For 12 bromine-doped crystals, the table gives the maximum gap near the Fermi level and substitution energy calculated with PBE+D3(BJ) in Quantum ESPRESSO 7.5.

| crystal | crystal structure | defect | max. gap near the Fermi level (eV) | substitution energy (eV) |
|---|---|---|---|---|
| Se | P3_121 | Br-doped, cell of 27 atoms | 0.228 | 0.46 |
| SbSeI | Pnma | Br-doped, cell of 24 atoms | 1.172 | 0.43 |
| Sb2Te2S | R3m | Br-doped, cell of 35 atoms | 0.351 | −0.06 |
| Hg3TeS2 | C2 | Br-doped, cell of 24 atoms | 0.368 | 0.25 |
| Ga2In2SeS3 | P3m1 | Br-doped, cell of 32 atoms | 0.622 | 0.77 |
| BiSbTe2S | R3m | Br-doped, cell of 35 atoms | 0.246 | 0.31 |
| SnS2 | P6_3mc | Br-doped, cell of 24 atoms | 1.001 | −0.04 |
| GaSe | R3m | Br-doped, +2% biaxial strain in the (0001) plane, cell of 28 atoms | 0.383 | 0.95 |
| Sn2Se3S | P2/m | Br-doped, cell of 24 atoms | 0.399 | −0.39 |
| SiPCl | Cc | Br-doped, cell of 30 atoms | 0.671 | 0.35 |
| Sn2SeS3 | P3m1 | Br-doped, cell of 24 atoms | 0.620 | −0.04 |
| Ga2TeSe | P-6m2 | Br-doped, cell of 32 atoms | 0.225 | −0.19 |

With 0.95 eV, Br-doped GaSe has the highest substitution energy listed, while Br-doped Sn2Se3S has the lowest at −0.39 eV. There is no clear link between substitution energy and maximum gap near the Fermi level among these crystals. The 3 crystals that contain tin have a mean substitution energy of −0.16 eV, the others one of 0.36 eV.

Defect energies refer to neutral defects and to atoms exchanged with the pure elements.